For 15 crystals that contain hafnium, the formation energies were calculated with PBEsol, using GPAW. The results are given in the following table. Values of the mean atomic mass were taken from the chemical formula and did not come from the calculations.

```
crystal     structure  formation energy (eV/atom)  mean atomic mass (u)
Sr2HfSnO6       Fm-3m                      -2.851                  56.8
HfSiGePbO8         P2                      -2.091                  51.2
HfTiN2           P3m1                      -1.869                  63.6
Zr3HfAlN3       P-6m2                      -1.595                  65.1
HfTi3AlN3       P-6m2                      -1.585                  48.9
ZrHfCN           P3m1                      -1.315                  73.9
Zr2Hf2C3N      I4/mmm                      -1.255                  73.7
Hf8C5            R-3m                      -0.814                 114.5
Hf3Pd5         P4/mmm                      -0.794                 133.4
HfCrWN3          P3m1                      -0.792                  76.1
HfTa5C6         P-3m1                      -0.741                  96.3
Hf6VSiC4        P-6m2                      -0.712                  99.8
HfTiCu2Ge2       Cmmm                      -0.527                  83.1
Hf8Al3Ge         P422                      -0.383                 131.8
Hf2Ag            Cmcm                       0.042                 155.0
```

Of the crystals in the table, Hf2Ag had the highest formation energy, at 0.042 eV/atom, and Sr2HfSnO6 the lowest, at -2.851 eV/atom. In most cases, a higher mean atomic mass was accompanied by a higher formation energy. This did not hold for Hf3Pd5 and HfTiCu2Ge2. The mean atomic mass of Hf3Pd5, 133.4 u, exceeded that of HfTiCu2Ge2, 83.1 u, but the formation energy of Hf3Pd5 was lower, at -0.794 eV/atom against -0.527 eV/atom.